With PBEsol in VASP 6.6.1, we calculate the formation energy and volume per atom of 12 crystals of three elements and list them below. The column of mean atomic mass needs no calculation. We read it off the formula.

```
crystal            mean atomic mass (u)  formation energy (eV/atom)  volume per atom (Å³)
Ga2Si2O7 (C2/c)                    28.0                      -2.436                 11.12
Al3Cu3Ru4 (Cm)                     67.6                      -0.132                 12.98
KAsF4 (Pmn2_1)                     31.7                      -2.290                 14.53
NiIr3Si8 (R-3m)                    71.7                      -0.542                 14.73
Lu2Sn2O7 (C2/m)                    63.6                      -2.589                 15.25
Pt8SiGe3 (I4/mmm)                 150.6                      -0.486                 16.14
NaVS2 (R-3m)                       34.5                      -1.046                 17.48
TiPbS4 (Cmmm)                      63.9                      -0.520                 22.45
Cd3SbP (Cmme)                      98.0                       0.143                 25.79
Zn5Te4Se (Imm2)                    91.6                      -0.443                 26.77
La4Sn2Pb (I-42d)                  142.9                      -0.743                 32.58
Hg5Te4S (Imm2)                    154.5                      -0.137                 32.59
```

On the whole, the crystals with the larger volume per atom also have the higher mean atomic mass. Compare NaVS2 and Al3Cu3Ru4. The volume per atom of NaVS2 is larger, 17.48 Å³ against 12.98 Å³, but its mean atomic mass is lower: 34.5 u against 67.6 u. Hg5Te4S has the largest volume per atom in the table, 32.59 Å³, and Ga2Si2O7 has the smallest volume per atom, 11.12 Å³.